Calculated effective hole mass and band gap of crystals of four elements

The following table gives effective hole mass and band gap for each of 7 crystals of four elements, as calculated at the GLLB-SC level in GPAW 26.7.0. The geometries were taken from an earlier relaxation with PBEsol. Whether each of these crystals can be made is not answered by calculations of this type, and some exist only on paper.

```
crystal	structure	hole mass (mₑ)	band gap (eV)
Cd5HgTe5S	Cm	0.20	0.975
Be2Cd4Te5Se	Pmm2	0.27	1.858
AlInCdTe4	I-4	0.28	2.021
MgZnHgTe3	C222_1	0.39	1.732
ZnCd2SeS2	P3m1	0.43	1.646
CdGePbS4	I-4	0.98	3.390
NaLiNb2O6	R3	3.56	5.556
```

The largest band gap in the table belongs to NaLiNb2O6, at 5.556 eV, and the smallest to Cd5HgTe5S, at 0.975 eV. There is a general tendency for the band gap to be larger in crystals whose effective hole mass is larger. An exception is found in ZnCd2SeS2 and Be2Cd4Te5Se. The effective hole mass is 0.43 mₑ for ZnCd2SeS2 and 0.27 mₑ for Be2Cd4Te5Se, so ZnCd2SeS2 has the larger effective hole mass, while its band gap, 1.646 eV, is smaller than that of Be2Cd4Te5Se, 1.858 eV. If the table is split into the 4 crystals that contain tellurium and the remainder, the mean band gap is 1.647 eV in the first group and 3.531 eV in the second.